This table holds calculated densities of states near the Fermi level for 17 crystals that contain copper. The calculations used WC and were run in FLEUR. The geometries used here come from a prior r2SCAN relaxation. The atomic mass column is taken from the formula. It was not calculated.

| crystal | structure | DOS within 0.2 eV of the Fermi level (states/eV per atom) | mean atomic mass (u) |
|---|---|---|---|
| In4CuAu | P4/mmm | 0.34 | 119.97 |
| Al4CuIr5 | P4/mmm | 0.27 | 113.26 |
| Cu2AuSn | Heusler | 0.26 | 110.69 |
| In2CuAg | P3m1 | 0.36 | 100.26 |
| Sr2NiCuSb2 | P-6m2 | 0.56 | 90.17 |
| Ti3Cu5IrW | Amm2 | 0.71 | 83.74 |
| Cu3Ag | Cu3Au type | 0.31 | 74.63 |
| ZnCu2PbS4 | I-42m | 0.28 | 65.99 |
| Cu3Ge | Pmmn | 0.28 | 65.82 |
| Ni2Cu5 | C2/m | 0.53 | 62.16 |
| VCu3 | P6_3/mmc | 0.89 | 60.40 |
| VCu3 | P4/mmm | 0.74 | 60.40 |
| Al2CuRu | Cmme | 0.48 | 54.64 |
| Cu3AsS4 | P-43m | 0.32 | 49.23 |
| Li2InCu | F-43m | 0.32 | 48.06 |
| Al3Cu | C2/m | 0.35 | 36.12 |
| MgAl2Cu | Cmcm | 0.28 | 35.45 |

For these crystals, the mean atomic mass and the density of states near the Fermi level appear unrelated. VCu3 (P6_3/mmc) has the highest density of states near the Fermi level in the table, at 0.89 states/eV per atom. Cu2AuSn has the lowest, at 0.26 states/eV per atom.